We run G0W0@PBEsol calculations in VASP on 10 crystals of space group P6_3/mmc and collect their minimum direct gaps in the table below. The geometry comes from another method: we relax each crystal structure with PBEsol before computing anything else. The mean atomic mass in the table doesn't come from the calculations. We get it straight from the formula.

```
crystal  mean atomic mass (u)  minimum direct gap (eV)
KS                         36                    3.628
ScAlO3                     24                    5.037
NaNbSe2                    68                    1.581
LiH                         4                    5.065
WN2                        71                    2.162
NaF                        21                    9.924
ScAuO2                     68                    2.869
ScGaO3                     33                    3.561
ScInO3                     42                    3.627
Sc2SO2                     31                    4.174
```

Mean atomic mass and minimum direct gap tend to pull in opposite directions here: a higher mean atomic mass usually comes with a smaller minimum direct gap. KS breaks this: its mean atomic mass is 36 u against 33 u for ScGaO3, so it has the higher mean atomic mass, yet its minimum direct gap of 3.628 eV is larger than the 3.561 eV of ScGaO3. If we scan the minimum direct gap column, NaF comes out on top and NaNbSe2 ends up at the bottom.